VASP was used with r2SCAN to calculate the band gap and volume per atom of 7 crystals that contain bromine. The table gives the results. The mean atomic mass comes from the formula alone. No calculation is needed for it.

| crystal | structure | band gap (eV) | mean atomic mass (u) | volume per atom (Å³) |
|---|---|---|---|---|
| CsPbIBr2 | Pmn2_1 | 3.1 | 125 | 41.43 |
| Cs2IBr | P4/mmm | 4.4 | 118 | 44.70 |
| Cs2MgPbBr6 | P4/mmm | 2.5 | 98 | 36.88 |
| Rb2IBr | P4/mmm | 4.6 | 94 | 46.51 |
| Li2SnBr4Cl2 | I4/mmm | 2.0 | 58 | 29.32 |
| NaBr | P6_3/mmc | 4.7 | 51 | 31.74 |
| LiBr | zinc blende | 5.7 | 43 | 24.78 |

Where the mean atomic mass is higher, the volume per atom is mostly larger too. Check CsPbIBr2 and Rb2IBr for yourself. CsPbIBr2 has the higher mean atomic mass (125 u, against 94 u for Rb2IBr), yet its volume per atom (41.43 Å³) is smaller than that of Rb2IBr (46.51 Å³).

The mean volume per atom is 44.21 Å³ for the 3 crystals that contain iodine. It is 30.68 Å³ for the remaining ones. Rb2IBr has the largest volume per atom in the table, at 46.51 Å³. LiBr has the smallest, at 24.78 Å³.